**Computed formation energy and density of states near the Fermi level across crystals that contain molybdenum**

The table lists formation energy and density of states near the Fermi level for 9 crystals that contain molybdenum. All values were calculated with PBE in SIESTA 5.4.2.

| crystal | formation energy (eV/atom) | DOS within 0.2 eV of the Fermi level (states/eV per atom) |
|---|---|---|
| V3Al2Mo3 (Pmm2) | -0.12 | 1.009 |
| ZrNb2Mo2N5 (Imm2) | -1.02 | 0.416 |
| NbW2Mo3 (Cmm2) | -0.03 | 0.494 |
| Ti2Mo2C3 (R3m) | -0.41 | 0.565 |
| V2MoN3 (Immm) | -0.92 | 0.843 |
| IrMo (CsCl type) | 0.30 | 1.985 |
| GaFe3Mo3Ge (Pm) | 0.04 | 0.646 |
| TiMoN2 (P3m1) | -1.02 | 0.441 |
| ScNbFe2Mo2 (Imm2) | -0.01 | 1.114 |

Look at formation energy and density of states near the Fermi level side by side. A higher formation energy usually comes with a higher density of states near the Fermi level. Take NbW2Mo3 and V2MoN3. NbW2Mo3 has the higher formation energy, -0.03 eV/atom against -0.92 eV/atom. But its density of states near the Fermi level is lower, 0.494 states/eV per atom against 0.843 states/eV per atom.